The table lists the mean nearest-neighbour distance and minimum direct gap of 10 crystals of space group P-3m1 that contain sulfur, calculated with PBE+D3(BJ) in VASP.

| crystal | mean nearest-neighbour distance (Å) | minimum direct gap (eV) |
|---|---|---|
| Hf2SeS3 | 2.5572 | 1.346 |
| Zr5Se2S8 | 2.5733 | 0.952 |
| GaInSeS | 2.5103 | 0.633 |
| Pt3SnS8 | 2.4121 | 0.351 |
| Zn2In2S5 | 2.5270 | 0.360 |
| Hf3TiS8 | 2.4795 | 0.493 |
| Sn5Se2S8 | 2.6058 | 1.202 |
| SiSn3Se6S2 | 2.6315 | 0.733 |
| Mg3SeS2 | 2.6079 | 2.989 |
| ZrSn4S10 | 2.5767 | 1.431 |

The mean nearest-neighbour distance ranges from 2.4121 Å for Pt3SnS8 to 2.6315 Å for SiSn3Se6S2. As a rule, the mean nearest-neighbour distance rises as the minimum direct gap rises, although individual crystals deviate. Compare Hf2SeS3 and SiSn3Se6S2: the minimum direct gap is 1.346 eV for Hf2SeS3 and 0.733 eV for SiSn3Se6S2, so Hf2SeS3 has the larger minimum direct gap. Its mean nearest-neighbour distance is nevertheless smaller, at 2.5572 Å against 2.6315 Å.